### Computed values: shear modulus, elastic constant C33 and elastic constant C13 of crystals of 5 elements

Each row is one of 14 crystals of 5 elements. The shear modulus, elastic constant C33 and elastic constant C13 come from calculations with MACE-MPA-0. The program was MACE.

| crystal | shear modulus (GPa) | C33 (GPa) | C13 (GPa) |
|---|---|---|---|
| BaSrCa2Sb2O (I4mm) | 27.6 | 77.82 | 22.4 |
| NaLiGeTeO6 (R3) | 30.1 | 38.94 | 5.0 |
| ZrHfTiGeO8 (I-4) | 31.1 | 282.00 | 120.2 |
| ZnCdGeSnO6 (R3) | 43.1 | 80.63 | 40.2 |
| Na2Li2TaNb3O12 (R3) | 47.7 | 187.54 | 53.7 |
| Lu4CoNiPt2Sb4 (R3m) | 51.4 | 175.14 | 73.9 |
| ZrHfSnPb3O9 (P3m1) | 58.6 | 190.28 | 73.7 |
| YAlGaBiO6 (R3) | 70.8 | 172.39 | 64.8 |
| TiCoNiSnO6 (R3) | 72.5 | 273.29 | 114.6 |
| Na3LiNb2Sb2O12 (R3) | 77.2 | 216.02 | 78.0 |
| LuNbSiGeO8 (I-4m2) | 80.9 | 405.27 | 139.3 |
| BaSrHfSnO6 (P4_2/mmc) | 89.9 | 276.81 | 76.7 |
| BaSrHfTiO6 (P4_2/mmc) | 101.4 | 307.01 | 95.0 |
| Zr2Ta2PC2N (P4/mmm) | 127.0 | 563.76 | 101.0 |

Here shear modulus and elastic constant C33 mostly rise together. A higher shear modulus usually comes with a higher elastic constant C33. YAlGaBiO6 is an exception. Its shear modulus is higher than that of ZrHfTiGeO8 (70.8 GPa against 31.1 GPa). Yet its elastic constant C33 is lower: 172.39 GPa against 282.00 GPa.